We calculated the change in volume per atom and maximum gap near the Fermi level of 12 point defects in crystals that contain zirconium with PBE, using Quantum ESPRESSO, and collect the results in the table below.

```
crystal     crystal structure                                                               defect  change in volume (%)  max. gap near the Fermi level (eV)
KZrCuS3                  Cmcm                                           Pb-doped, cell of 36 atoms                   4.4                                 0.8
Zr2TiGeO8                Pmmm                                                             16.7% La                   3.1                                 1.7
Ba2SrZr3O9              P-3m1                                           Cs-doped, cell of 30 atoms                   0.9                                 3.3
ZrTiO4                  I-4m2                                                               20% Pd                   0.9                                 1.3
Ba2ZrPbO6              P4/mmm                                            N-doped, cell of 40 atoms                   0.5                                 0.7
Ba2ZrTiO6                P4mm                                            F-doped, cell of 40 atoms                   0.4                                 2.4
ZrHf2TiO8               I-42m                                           Sc-doped, cell of 48 atoms                   0.0                                 3.3
BaZrO3       cubic perovskite                                           Sc-doped, cell of 40 atoms                   0.0                                 3.3
ZrO2                     Ccce  Hf-doped, +1.5% biaxial strain in the (110) plane, cell of 24 atoms                  −0.1                                 4.1
ZrHfGe2O8                 I-4                                           Al-doped, cell of 24 atoms                  −0.2                                 3.9
ZrHfO4                  P-4m2                                           Sc-doped, cell of 24 atoms                  −0.2                                 4.3
Zr3HfO8                 P-42m                                           Nb-doped, cell of 24 atoms                  −1.0                                 3.1
```

In general, the change in volume per atom decreases as the maximum gap near the Fermi level increases, so that a larger maximum gap near the Fermi level mostly goes with a smaller change in volume per atom. For Zr2TiGeO8 with 16.7% La and N-doped Ba2ZrPbO6 the trend is reversed: Zr2TiGeO8 with 16.7% La has the larger maximum gap near the Fermi level of the two (1.7 eV against 0.7 eV), while its change in volume per atom is larger (3.1 % against 0.5 %).

Hf-doped ZrO2 and Nb-doped Zr3HfO8 provide another counterexample, since Hf-doped ZrO2 combines the larger maximum gap near the Fermi level of the two (4.1 eV vs. 3.1 eV) with a change in volume per atom that is larger than that of Nb-doped Zr3HfO8 (−0.1 % vs. −1.0 %). Values of the change in volume per atom span the interval between −1.0 %, found for Nb-doped Zr3HfO8, and 4.4 %, found for Pb-doped KZrCuS3.